Calculations with PET-OMAD-S, performed in UPET 0.3.1, provide the maximum shift of a host atom and outward shift of the neighbours of the 8 silicon vacancies tabulated below.

```
crystal    crystal structure                                                               defect  max. shift of a host atom (Å)  mean outward shift of neighbours (Å)
Si2Pb                   P3m1                           Si vacancy (site 6 of 8), cell of 35 atoms                          0.577                                -0.577
Si7Ge3                   R3m                           Si vacancy (site 2 of 7), cell of 29 atoms                          1.170                                -0.479
SiGe7                   Pmm2  Si vacancy, +3% biaxial strain in the (100) plane, cell of 31 atoms                          0.366                                -0.318
TiTaSi4                 Amm2                           Si vacancy (site 2 of 4), cell of 29 atoms                          0.224                                -0.034
Si2GeSnC2               P3m1                           Si vacancy (4-fold site), cell of 23 atoms                          0.329                                -0.028
Ti4Si3Ge                P2/m                           Si vacancy (site 2 of 3), cell of 31 atoms                          0.093                                -0.012
MoSi2                 I4/mmm                                         Si vacancy, cell of 26 atoms                          0.111                                 0.011
SiC                   P6_3mc                           Si vacancy (site 2 of 3), cell of 47 atoms                          0.249                                 0.206
```

Of all crystals listed, the Si vacancy in Si7Ge3 shows the largest maximum shift of a host atom (1.170 Å). At the other end of the range stands the Si vacancy in Ti4Si3Ge, with 0.093 Å. The data suggest an inverse link between maximum shift of a host atom and outward shift of the neighbours, in the sense that a smaller outward shift of the neighbours is mostly found together with a larger maximum shift of a host atom. A counterexample is provided by the Si vacancy in SiC and the Si vacancy in Ti4Si3Ge. The former has the larger maximum shift of a host atom, 0.249 Å as opposed to 0.093 Å, but the larger outward shift of the neighbours, 0.206 Å as opposed to -0.012 Å.